For this part of the work we calculated the elastic constant C11, maximum zone-centre phonon frequency without LO shift and elastic constant C44 of 12 crystals of space group Pm-3m, using PET-OMat-S as implemented in UPET, and the results are collected in the table below.

```
crystal,C11 (GPa),"max. phonon at Γ, no LO shift (cm⁻¹)",C44 (GPa)
Mg3H3N,162.54,1002.34,69.64
Ti4C3N,508.80,594.80,167.55
Hf3NbC4,524.88,582.70,162.22
GaCo3N,339.07,580.41,68.53
Mg3ZnN,127.18,488.02,57.28
Ni3NCl3,166.26,315.54,34.13
Fe8Co3Ni,162.36,283.54,15.82
LuSc3N,89.69,282.26,41.08
Li3VTe4,96.14,260.67,0.07
Ag8SeS3,70.46,208.34,3.82
La3AlGe,101.53,200.83,14.14
GaBi3Br3,69.03,103.36,1.24
```

On the whole, crystals with a higher maximum zone-centre phonon frequency without LO shift also tend to have a higher elastic constant C44, although the trend is not without exceptions. The comparison between Li3VTe4 and La3AlGe runs the other way. Although the maximum zone-centre phonon frequency without LO shift of Li3VTe4 is higher, at 260.67 cm⁻¹ against 200.83 cm⁻¹, its elastic constant C44 is lower, at 0.07 GPa against 14.14 GPa. The elastic constant C44 of Hf3NbC4 and of GaCo3N differs clearly (162.22 GPa and 68.53 GPa) even though their maximum zone-centre phonon frequency without LO shift is nearly identical (582.70 cm⁻¹ and 580.41 cm⁻¹).